This table collects calculated distance to the site's neighbours, change in volume per atom and density of states near the Fermi level for 6 point defects in crystals that contain nitrogen. The calculations were carried out in the unnamed code with HSE06.

```
crystal  crystal structure                      defect  mean distance to neighbours (Å)  change in volume (%)  DOS within 0.4 eV of the Fermi level (states/eV per atom)
NbN                WC type  Pt-doped, cell of 36 atoms                             2.39                   0.5                                                        0.1
MoN                 P6_3mc                    12.5% Ir                             2.23                   1.0                                                        0.2
HfN              rock salt  As-doped, cell of 54 atoms                             2.47                   2.5                                                        0.3
Ti2AlN            P6_3/mmc                    6.25% Pb                             2.69                   3.7                                                        0.3
WN                 WC type                    12.5% La                             2.42                   8.4                                                        0.3
Ti2N              I4_1/amd                       25% V                             1.98                  −3.8                                                        0.3
```

Of the crystals in the table, Ti2AlN with 6.25% Pb has the largest distance to the site's neighbours (2.69 Å) and Ti2N with 25% V has the smallest distance to the site's neighbours (1.98 Å). On the whole, crystals with a larger change in volume per atom also have a larger distance to the site's neighbours, although the pattern is not perfect. MoN with 12.5% Ir and Pt-doped NbN are a case where the tendency fails, since MoN with 12.5% Ir has the larger change in volume per atom (1.0 % compared with 0.5 %) but a distance to the site's neighbours that is smaller (2.23 Å compared with 2.39 Å).